**Density of states near the Fermi level and volume per atom across a set of crystals of space group I4/mmm**

The table below gives the density of states near the Fermi level and volume per atom of 7 crystals of space group I4/mmm, calculated with PBEsol+SOC in VASP. The mean atomic mass follows from the formula of each crystal and was not calculated.

```
crystal,mean atomic mass (u),DOS within 0.2 eV of the Fermi level (states/eV per atom),volume per atom (Å³)
Sn,118.7,0.52,26.4
In,114.8,0.44,25.5
YIr2Si2,105.9,0.35,16.2
YPd2Si2,71.6,0.50,16.6
TaAl3,65.5,0.15,15.6
VAl3,33.0,0.21,14.4
TiAl3,32.2,0.44,15.6
```

- As a rule, the crystals with a higher density of states near the Fermi level also have a larger volume per atom, though the rule is not strict.
- A counterexample is TiAl3, which has a higher density of states near the Fermi level than YIr2Si2 (0.44 states/eV per atom against 0.35 states/eV per atom) and still a volume per atom that is smaller (15.6 Å³ against 16.2 Å³).
- Among the crystals that contain aluminium, of which there are 3, the density of states near the Fermi level averages 0.27 states/eV per atom. The rest of the table averages 0.45 states/eV per atom.